For 12 crystals that contain cobalt, the net spin moment per atom and density of states near the Fermi level were calculated with PBEsol. The calculations were run in GPAW 26.7.0, and the results are collected in the table.

| crystal | structure | net moment per atom (μB) | DOS within 0.2 eV of the Fermi level (states/eV per atom) |
|---|---|---|---|
| Co5Ru | C2/m | 1.290 | 1.496 |
| Co2Ni3Pd2Pt | Pmm2 | 0.885 | 1.420 |
| MnCo2Pd | P2_1/m | 0.572 | 1.416 |
| CoNiRu | Pmm2 | 0.613 | 1.284 |
| Co3Cu3Pt2 | P-4m2 | 0.758 | 1.099 |
| Mn3Co3Si2 | P-4m2 | 1.012 | 1.036 |
| K2CoF6 | Fm-3m | 0.111 | 0.869 |
| CoCu | Pmmn | 0.762 | 0.854 |
| CoCu3 | C2/c | 0.362 | 0.751 |
| Li6CoPb2 | P-62m | 0.096 | 0.663 |
| Fe2CoNi5 | Pmmm | 1.282 | 0.648 |
| Al2FeCo4Mo | R-3m | 0.967 | 0.531 |

Of all crystals in the table, Li6CoPb2 has the smallest net spin moment per atom (0.096 μB) and Co5Ru the largest (1.290 μB). Between density of states near the Fermi level and net spin moment per atom, no clear connection can be made out for these crystals. For K2CoF6 and CoCu, almost equal values of density of states near the Fermi level are found, 0.869 states/eV per atom and 0.854 states/eV per atom, while the net spin moment per atom differs clearly: 0.111 μB against 0.762 μB.